**Table of volume per atom and density, crystals that contain zinc**

Below are volume per atom and density of 13 crystals that contain zinc. The values come from PBE calculations run in the unnamed code. Mean atomic mass is not a calculated result. It follows from the formula.

| crystal | structure | mean atomic mass (u) | volume per atom (Å³) | density (g/cm³) |
|---|---|---|---|---|
| Mg3Zn2O3 | P4/nmm | 31.5 | 11.43 | 4.570 |
| ZnCu | Cmmm | 64.5 | 13.02 | 8.221 |
| Zn5O3 | P3m1 | 46.9 | 13.56 | 5.738 |
| ZnO5 | C2/m | 24.2 | 14.30 | 2.813 |
| Zn3AsN | Pm-3m | 57.0 | 14.54 | 6.511 |
| ZnBe2O3 | P6/mmm | 21.9 | 15.68 | 2.319 |
| Zn3S | Cu3Au type | 57.0 | 16.57 | 5.717 |
| Zn2S | P6/mmm | 54.3 | 18.22 | 4.946 |
| ZnPbF | Pmmn | 97.2 | 20.91 | 7.718 |
| MgZn2S3 | P31m | 41.9 | 21.15 | 3.288 |
| Zn2CdS3 | I-4m2 | 56.6 | 21.98 | 4.272 |
| Zn5BeSe6 | P31m | 67.5 | 22.41 | 5.001 |
| CsZnSbO3 | R3m | 61.3 | 22.86 | 4.455 |

Density ranges from 2.319 g/cm³ for ZnBe2O3 to 8.221 g/cm³ for ZnCu. Crystals with a higher mean atomic mass mostly have a higher density as well. CsZnSbO3 and Zn5O3 break the pattern. Mean atomic mass: 61.3 u for CsZnSbO3, 46.9 u for Zn5O3. Density: 4.455 g/cm³ for CsZnSbO3, 5.738 g/cm³ for Zn5O3, so the density of CsZnSbO3 is lower. Despite heavier atoms, CsZnSbO3 is less dense than Zn5O3. Its atoms take up more room, 22.86 Å³ per atom against 13.56 Å³. With density equal to mean atomic mass over volume per atom, that explains the difference. Likewise, Zn5BeSe6 does not follow the tendency when set against Zn3AsN. Its mean atomic mass is higher (67.5 u compared with 57.0 u), and still its density is lower (5.001 g/cm³ compared with 6.511 g/cm³). The lower density of Zn5BeSe6 comes from more room per atom, not lighter atoms. Volume per atom is 22.41 Å³ for Zn5BeSe6 and 14.54 Å³ for Zn3AsN. Since density is mean atomic mass divided by volume per atom, this outweighs the heavier atoms of Zn5BeSe6. Averaged over the 5 crystals that contain oxygen, density is 3.979 g/cm³. Over the remaining crystals it is 5.709 g/cm³.